### Calculated degree of spin polarisation near the Fermi level, net spin moment per atom and Fermi velocity of crystals that contain palladium

Listed below are 13 crystals that contain palladium together with their degree of spin polarisation near the Fermi level, net spin moment per atom and Fermi velocity. Each value comes from a calculation with r2SCAN in VASP. The crystal structures had been relaxed with PBEsol before these calculations were run.

```
crystal           degree of spin polarisation (%)  net moment per atom (μB)  mean Fermi velocity (×10⁵ m/s)
FePd2Pt (F-43m)                                30                      1.04                           3.404
MnFeNiPd (Pmm2)                                53                      1.97                           4.614
MnFeNiPd (P4mm)                                53                      1.99                           4.493
FeNiPdPt (Pmmm)                                59                      1.24                           4.170
FeCoPd2 (P2/m)                                 62                      1.39                           4.023
FeCo2Pd (I4/mmm)                               63                      1.74                           4.293
CoPd (P4/mmm)                                  67                      1.19                           4.396
CoNi2Pd (F-43m)                                71                      0.91                           3.549
Ni3Pd (Fm-3m)                                  71                      0.59                           3.634
Fe3Pd (P-6m2)                                  71                      2.18                           2.795
Fe2CoPd (P-6m2)                                71                      2.01                           2.868
CoNi2Pd (R3m)                                  74                      0.91                           3.268
CoNi2Pd (P3m1)                                 77                      0.95                           2.840
```

In most cases, a higher Fermi velocity goes together with a lower degree of spin polarisation near the Fermi level. Compare CoPd and FePd2Pt: the Fermi velocity is higher for CoPd (4.396 ×10⁵ m/s as opposed to 3.404 ×10⁵ m/s), yet the degree of spin polarisation near the Fermi level of CoPd is higher, at 67 % against 30 %. Of the crystals in the table, MnFeNiPd (Pmm2) has the highest Fermi velocity, at 4.614 ×10⁵ m/s, and Fe3Pd has the lowest, at 2.795 ×10⁵ m/s.